Calculations with LAK, performed in VASP, yield the lattice parameter a and density of states near the Fermi level of the 7 crystals with the rock-salt structure that contain carbon listed below.

```
crystal  a (Å)  DOS within 0.2 eV of the Fermi level (states/eV per atom)
TaC      4.494                                                      0.302
GeC      4.358                                                      0.374
VC       4.177                                                      0.546
ZrC      4.746                                                      0.124
NbC      4.512                                                      0.358
TiC      4.363                                                      0.120
HfC      4.662                                                      0.108
```

With respect to the density of states near the Fermi level, the extremes are VC at 0.546 states/eV per atom and HfC at 0.108 states/eV per atom. The lattice parameter a and the density of states near the Fermi level tend to move in opposite directions across the table. The tendency does not hold for NbC and TiC. With a lattice parameter a of 4.512 Å, NbC exceeds TiC (4.363 Å), but the density of states near the Fermi level of NbC, 0.358 states/eV per atom, is higher than that of TiC, 0.120 states/eV per atom. The lattice parameter a hardly distinguishes GeC from TiC (4.358 Å against 4.363 Å). The density of states near the Fermi level, however, is 0.374 states/eV per atom for GeC and 0.120 states/eV per atom for TiC. Descending the group in the series VC 0.546 states/eV per atom, NbC 0.358 states/eV per atom, TaC 0.302 states/eV per atom, the density of states near the Fermi level drops from each member to the next.